## Fermi velocity and volume per atom for a set of crystals of two elements

The values below are calculated, not measured. They give the Fermi velocity and volume per atom of 9 crystals of two elements, from SCAN runs in VASP. The mean atomic mass comes from the formula alone, not from the calculations.

```json
[
  {"crystal": "PtSb", "structure": "NiAs type", "mean atomic mass (u)": 158.42, "mean Fermi velocity (×10⁵ m/s)": 8.1, "volume per atom (Å³)": 20.336},
  {"crystal": "NbW", "structure": "Cmmm", "mean atomic mass (u)": 138.37, "mean Fermi velocity (×10⁵ m/s)": 7.7, "volume per atom (Å³)": 16.511},
  {"crystal": "TaP2", "structure": "P6/mmm", "mean atomic mass (u)": 80.97, "mean Fermi velocity (×10⁵ m/s)": 7.5, "volume per atom (Å³)": 14.451},
  {"crystal": "BeTe", "structure": "rock salt", "mean atomic mass (u)": 68.31, "mean Fermi velocity (×10⁵ m/s)": 7.2, "volume per atom (Å³)": 19.006},
  {"crystal": "Ni3Sn", "structure": "Fm-3m", "mean atomic mass (u)": 73.70, "mean Fermi velocity (×10⁵ m/s)": 4.9, "volume per atom (Å³)": 12.482},
  {"crystal": "TiNb", "structure": "CsCl type", "mean atomic mass (u)": 70.39, "mean Fermi velocity (×10⁵ m/s)": 3.9, "volume per atom (Å³)": 17.296},
  {"crystal": "MoN", "structure": "NiAs type", "mean atomic mass (u)": 54.98, "mean Fermi velocity (×10⁵ m/s)": 3.5, "volume per atom (Å³)": 10.031},
  {"crystal": "NdS", "structure": "rock salt", "mean atomic mass (u)": 88.15, "mean Fermi velocity (×10⁵ m/s)": 2.6, "volume per atom (Å³)": 23.785},
  {"crystal": "VN", "structure": "wurtzite", "mean atomic mass (u)": 32.47, "mean Fermi velocity (×10⁵ m/s)": 2.3, "volume per atom (Å³)": 10.536}
]
```

The Fermi velocity is highest for PtSb (8.1 ×10⁵ m/s) and lowest for VN (2.3 ×10⁵ m/s). Crystals with a higher Fermi velocity mostly have a higher mean atomic mass as well. There are exceptions. Compare BeTe and NdS: Fermi velocity 7.2 ×10⁵ m/s and 2.6 ×10⁵ m/s, mean atomic mass 68.31 u and 88.15 u. Here the crystal with the higher Fermi velocity has the lower mean atomic mass, against the trend.